**Calculated density of states near the Fermi level, Debye temperature, elastic constant C44 and bulk modulus of crystals of space group P4/mmm**

Below, 13 crystals of space group P4/mmm are compared by their density of states near the Fermi level, Debye temperature, elastic constant C44 and bulk modulus, each calculated with PBEsol as implemented in VASP 6.6.1.

| crystal | DOS within 0.2 eV of the Fermi level (states/eV per atom) | elastic Debye temperature (K) | C44 (GPa) | bulk modulus (GPa) |
|---|---|---|---|---|
| NiPd | 1.6 | 392.86 | 123 | 209.14 |
| TaNbRu6 | 1.1 | 464.50 | 191 | 302.19 |
| TaCoRu2 | 1.1 | 444.76 | 194 | 293.92 |
| Zr2NiAg | 1.1 | 255.04 | 58 | 123.96 |
| TaNb2Ru3 | 1.0 | 320.23 | 61 | 255.84 |
| FeAuPt2 | 1.0 | 282.49 | 101 | 228.77 |
| Ti3Ru2Mo | 0.7 | 443.97 | 79 | 217.05 |
| NiPd2Sn | 0.5 | 349.73 | 84 | 180.54 |
| ZrMoCN | 0.5 | 696.98 | 122 | 298.82 |
| CsBi | 0.4 | 159.53 | 21 | 25.02 |
| HgPbSe2 | 0.3 | 174.25 | 14 | 58.66 |
| InCuPt2 | 0.3 | 287.69 | 83 | 197.95 |
| HgPbS2 | 0.2 | 201.55 | 17 | 66.21 |

The density of states near the Fermi level and the elastic constant C44 tend to rise together, with a higher density of states near the Fermi level generally accompanied by a higher elastic constant C44. Still, there are departures from the trend, such as Zr2NiAg and ZrMoCN. Here Zr2NiAg has the higher density of states near the Fermi level, at 1.1 states/eV per atom against 0.5 states/eV per atom, while its elastic constant C44 is lower, at 58 GPa against 122 GPa. The highest density of states near the Fermi level in the table belongs to NiPd (1.6 states/eV per atom), and the lowest to HgPbS2 (0.2 states/eV per atom).